Density of states near the Fermi level and mean nearest-neighbour distance for films that contain gallium

For 16 films that contain gallium, the density of states near the Fermi level and mean nearest-neighbour distance were calculated in VASP with PBEsol. The results are tabulated here.

| crystal | crystal structure | film | DOS within 0.2 eV of the Fermi level (states/eV per atom) | mean nearest-neighbour distance (Å) |
|---|---|---|---|---|
| GaInSb2(010) | Cm | 8.6 Å | 0.3 | 2.786 |
| AlGaNi2(110) | Heusler | 8.1 Å | 0.5 | 2.432 |
| GaIn2Ni2(0001) | – | 10 Å, Ga at the surface | 0.4 | 2.523 |
| GaSbP6(11-20) | R3m | 14.5 Å | 0.2 | 2.298 |
| GaBi(110) | zinc blende | 6.7 Å | 0.2 | 2.737 |
| ZnGa2(0001) | – | 7 Å, Ga at the surface | 0.4 | 2.612 |
| Sc2TaNbGa4(110) | – | 8 Å, Ta at the surface | 0.8 | 2.802 |
| GaMo4S8(001) | F-43m | 9.7 Å | 0.4 | 2.305 |
| GaSb(100) | – | 14 Å, Sb at the surface | 0.4 | 2.795 |
| Zr3Ga2(100) | P4/mbm | 7.3 Å | 1.4 | 2.704 |
| Ti2Ga3Si3(100) | – | 8 Å, Si at the surface | 0.5 | 2.596 |
| Ga2InPt2(0001) | – | 10 Å, In at the surface | 0.3 | 2.577 |
| MnGaFeBi(100) | Pmn2_1 | 4.1 Å | 1.0 | 2.530 |
| Ta3Ga2(100) | P4/mbm | 13.7 Å | 0.6 | 2.573 |
| Ta4GaSe8(001) | F-43m | 15.5 Å | 0.4 | 2.484 |
| GaPt2Sb(100) | Pmn2_1 | 5.7 Å | 0.6 | 2.523 |

Range of the mean nearest-neighbour distance: from 2.298 Å for GaSbP6(11-20) to 2.802 Å for Sc2TaNbGa4(110). The mean nearest-neighbour distance and the density of states near the Fermi level show no consistent connection here.